# Exercise on crystals that contain silicon: net spin moment per atom, volume per atom and formation energy

For this exercise we calculated the net spin moment per atom, volume per atom and formation energy of 16 crystals that contain silicon with PBE+U, using VASP 6.6.1, and collected the results in the table. Mind that the mean atomic mass was not calculated in the same sense as the other columns: it is fixed by the chemical formula.

```
crystal       structure  net moment per atom (μB)  mean atomic mass (u)  volume per atom (Å³)  formation energy (eV/atom)
Gd4Ga2Pd4Si        C2/c                     2.658                111.11                  20.7                      -0.823
Gd4Rh4Si3          C2/c                     2.613                102.26                  19.4                      -0.959
Eu3Pd5Si           Imma                     2.390                112.90                  21.4                      -0.665
EuNi2Si            Pnma                     1.738                 74.36                  16.5                      -0.410
GdIr3SiB3        P6_3/m                     0.881                 99.30                  13.0                      -0.298
Eu3Pd20Si6        Fm-3m                     0.724                 94.92                  16.6                      -0.699
EuTiSi2O7          Cmcm                     0.636                 33.45                  12.9                      -3.380
LiMnSiO4     P2_12_12_1                     0.571                 21.99                  10.4                      -2.645
EuCo9Si4         I4/mcm                     0.145                 56.76                  12.3                      -0.405
K2VSi2O7           C2/c                     0.083                 24.78                  13.0                      -2.804
Eu2PdSi3         P6/mmm                     0.000                 82.43                  22.5                      -0.679
Tl2Co2Si2O7        Ama2                     0.000                 53.45                  14.8                      -2.118
CoAgSiO4         C222_1                     0.000                 36.98                  14.8                      -1.849
Gd2AuSi2Ge         Fmmm                     0.000                106.71                  20.9                      -0.720
Fe2Ag2Si2O7        Ama2                     0.000                 38.12                  13.7                      -2.012
NaNiSiO4     P2_12_12_1                     0.000                 24.82                  14.2                      -2.131
```

In most cases, the crystal with the higher formation energy also has the higher mean atomic mass. The tendency does not hold for EuCo9Si4 and Gd4Ga2Pd4Si. The formation energy of EuCo9Si4 is higher, -0.405 eV/atom against -0.823 eV/atom, but its mean atomic mass, 56.76 u, is lower than that of Gd4Ga2Pd4Si, 111.11 u.